Below are defect formation energy, outward shift of the neighbours, maximum shift of a host atom and density of states near the Fermi level of 8 point defects in crystals that contain silicon. All values were calculated with r2SCAN in the unnamed code.

| crystal | crystal structure | defect | defect formation energy (eV) | mean outward shift of neighbours (Å) | max. shift of a host atom (Å) | DOS within 0.4 eV of the Fermi level (states/eV per atom) |
|---|---|---|---|---|---|---|
| Si3Ge4C | R3m | Si-on-C antisite, cell of 32 atoms | -2.807 | 0.264 | 0.282 | 0.092 |
| Si2GeSnC2 | P3m1 | Si-on-Sn antisite (site 2 of 2), cell of 36 atoms | -1.462 | -0.225 | 0.239 | 0.101 |
| TiSi | Cmmm | Si-on-Ti antisite, cell of 32 atoms | 0.493 | -0.018 | 0.212 | 0.546 |
| HfTi7Si8 | Pm | Si vacancy (site 7 of 8), cell of 31 atoms | 2.736 | -0.018 | 0.148 | 0.494 |
| Nb6AlSiC4 | P-6m2 | Nb vacancy (site 1 of 3), cell of 47 atoms | 3.704 | 0.014 | 0.115 | 0.353 |
| ZrHfTi2Si8 | Amm2 | Si vacancy (site 4 of 6), cell of 35 atoms | 1.441 | 0.001 | 0.105 | 0.268 |
| WSiGe | Cm | W vacancy (next to 8 Ge and 2 Si), cell of 35 atoms | 1.789 | -0.049 | 0.102 | 0.167 |
| CoNi3Si8 | P4/mmm | Co vacancy, cell of 47 atoms | 3.479 | -0.076 | 0.080 | 0.222 |

The Si-on-C antisite in Si3Ge4C has the largest maximum shift of a host atom at 0.282 Å. The Co vacancy in CoNi3Si8 has the smallest maximum shift of a host atom at 0.080 Å. Maximum shift of a host atom tends to be smaller where defect formation energy is higher.

Compare the Si vacancy in HfTi7Si8 and the Si vacancy in ZrHfTi2Si8. The Si vacancy in HfTi7Si8 has a higher defect formation energy (2.736 eV vs 1.441 eV), but its maximum shift of a host atom is larger: 0.148 Å vs 0.105 Å. The 3 crystals that contain carbon have a mean maximum shift of a host atom of 0.212 Å, the rest 0.129 Å. The defects are neutral. Their energies are for atoms exchanged with the pure elements.